Densities of states near the Fermi level of selected crystals of space group P-3m1

Using PBEsol within FLEUR, we calculated the densities of states near the Fermi level of 9 crystals of space group P-3m1. The results are collected in the table. Prior to these calculations, all structures had been relaxed using r2SCAN. The mean atomic mass is not a computed quantity but follows directly from the chemical formula.

| crystal | DOS within 0.2 eV of the Fermi level (states/eV per atom) | mean atomic mass (u) |
|---|---|---|
| Lu3Sb2S | 0.27 | 133 |
| In3Rh2 | 0.65 | 110 |
| Ta2NbC3 | 0.33 | 82 |
| TiTa2C3 | 0.31 | 74 |
| HfTi2N3 | 0.36 | 53 |
| Zr3CN2 | 0.30 | 52 |
| TiMoN2 | 0.31 | 43 |
| Ti2MoN3 | 0.51 | 39 |
| Ti2VC3 | 0.34 | 30 |

The highest density of states near the Fermi level in the table, 0.65 states/eV per atom, belongs to In3Rh2, and the lowest, 0.27 states/eV per atom, to Lu3Sb2S. The mean atomic mass and the density of states near the Fermi level do not appear to be correlated in any systematic way for these crystals.